The table below lists the maximum zone-centre phonon frequency without LO shift, minimum optical phonon frequency and mean nearest-neighbour distance of 12 crystals of two elements, all calculated with SevenNet-0+D3(BJ) in SevenNet 0.13.0.

```
crystal  structure  max. phonon at Γ, no LO shift (cm⁻¹)  min. optical phonon at Γ (cm⁻¹)  mean nearest-neighbour distance (Å)
H4C5        P2_1/c                                3087.7                               65                                1.126
C5Br4       P2_1/c                                1482.1                               19                                1.617
Si3N4        I-43d                                 938.9                              256                                1.745
GeO2      I4_1/amd                                 825.1                              188                                1.891
GaS           R-3m                                 337.0                               51                                2.340
GaP       wurtzite                                 328.0                               79                                2.354
GaSe          C2/m                                 287.5                               72                                2.446
InS          P-6m2                                 305.1                               21                                2.531
InS           C2/m                                 286.9                               42                                2.567
InSe         P-6m2                                 235.2                               11                                2.663
InSe      P6_3/mmc                                 236.4                               11                                2.664
ZnTe        P6_422                                 178.5                               32                                2.674
```

- ZnTe gave the largest mean nearest-neighbour distance of all the crystals listed (2.674 Å), and H4C5 gave the smallest mean nearest-neighbour distance (1.126 Å).
- A higher maximum zone-centre phonon frequency without LO shift tended to go with a smaller mean nearest-neighbour distance in this set.
- Against this tendency, InS (P-6m2) had a higher maximum zone-centre phonon frequency without LO shift than GaSe (305.1 cm⁻¹ against 287.5 cm⁻¹) but a mean nearest-neighbour distance that was larger (2.531 Å against 2.446 Å).